The table lists the band gaps of 6 crystals of space group Cm, calculated with LDA in GPAW. Structure relaxation had been done earlier with rVV10. The mean atomic mass column followed directly from each formula and was not calculated.

```
crystal     mean atomic mass (u)  band gap (eV)
Ge7SnTe8                  102.99            0.5
MoTeS                      85.20            0.7
PtSn2Se3S3                 85.07            0.4
Ge7SnSe8                   78.68            0.7
Ge7SnS8                    55.23            1.2
Ge7SnO8                    47.19            1.2
```

Crystals with a higher mean atomic mass mostly had a smaller band gap. An exception appeared between Ge7SnTe8 and PtSn2Se3S3. The mean atomic mass was 102.99 u for Ge7SnTe8 and 85.07 u for PtSn2Se3S3, but the band gap was 0.5 eV and 0.4 eV, so the band gap of Ge7SnTe8 was larger.

With LDA, calculated band gaps typically fall below measured values.